**Results for crystals that contain gallium: elastic constant C13, longitudinal speed of sound and density**

The table below lists the elastic constant C13, longitudinal speed of sound and density of 16 crystals that contain gallium. I calculated all values with PET-OMAD-S in UPET.

```
crystal	structure	C13 (GPa)	longitudinal speed of sound (km/s)	density (g/cm³)
ScAl2GaN4	P3m1	112.3	8.3	4.02
ScGaN2	R-3m	106.8	7.8	5.76
YGa2N3	P-3m1	88.8	6.5	6.79
Ga3InP4	P-4m2	57.1	5.4	4.35
Ga2In2AsN3	R3m	69.2	5.1	6.31
LiGaS2	I-42d	39.3	5.0	2.97
Ga5SbAs2P2	R3m	33.9	4.8	4.99
GaB2Sb3	P3m1	46.3	4.6	6.04
SrGa2Ir3	P6/mmm	128.4	4.6	12.81
AlGaCdS4	I-4	32.8	4.5	3.62
NaGaSe2	R-3m	21.5	4.0	4.86
GaIn3As4	P-4m2	43.4	4.0	5.52
Ga2InSb3	P3m1	24.1	3.7	5.62
Ga3In2Sb5	R3m	25.4	3.6	5.62
GaIn2Se3	P-3m1	36.8	3.4	6.38
ZnGaInTe4	I-4	25.5	3.2	5.81
```

- In most cases, the crystal with the higher elastic constant C13 also has the higher longitudinal speed of sound.
- The tendency does not hold for SrGa2Ir3 and Ga3InP4: although the elastic constant C13 of SrGa2Ir3 (128.4 GPa) is higher than that of Ga3InP4 (57.1 GPa), the longitudinal speed of sound of SrGa2Ir3 (4.6 km/s) is lower than that of Ga3InP4 (5.4 km/s).
- A further exception is GaIn2Se3 against NaGaSe2: GaIn2Se3 has the higher elastic constant C13 (36.8 GPa versus 21.5 GPa), but its longitudinal speed of sound is lower, at 3.4 km/s compared with 4.0 km/s.
- Averaged over the 4 crystals that contain nitrogen, the elastic constant C13 is 94.3 GPa. The remaining crystals average 42.9 GPa.